The table below covers 9 crystals of space group P1 that contain sulfur. The lattice parameter a, lattice parameter b and density in it were calculated with r2SCAN+D3(BJ), using the unnamed code.

```
crystal        a (Å)  b (Å)  density (g/cm³)
AsTeS2        4.7170  5.955              3.8
AlInSO2       5.1926  5.468              4.2
GaAg2BSeS3    5.5649  5.750              5.1
GaAg2BSe3S    5.6957  5.888              5.7
Ge3SnSe2S6    6.1391  6.235              3.7
GeSn3Se2S6    6.3674  6.460              3.9
K4Se3S3       6.3691  6.369              2.9
ZrSeS         6.4538  6.456              4.6
ZnGa2CdCu2S6  6.5877  6.589              4.5
```

The lattice parameter b spans from 5.468 Å for AlInSO2 up to 6.589 Å for ZnGa2CdCu2S6. Now compare lattice parameter a with lattice parameter b: crystals with a larger lattice parameter a mostly have a larger lattice parameter b too. Not every crystal fits, though. GaAg2BSeS3 has a lattice parameter a of 5.5649 Å against 4.7170 Å for AsTeS2, but its lattice parameter b, at 5.750 Å, is smaller than the 5.955 Å of AsTeS2.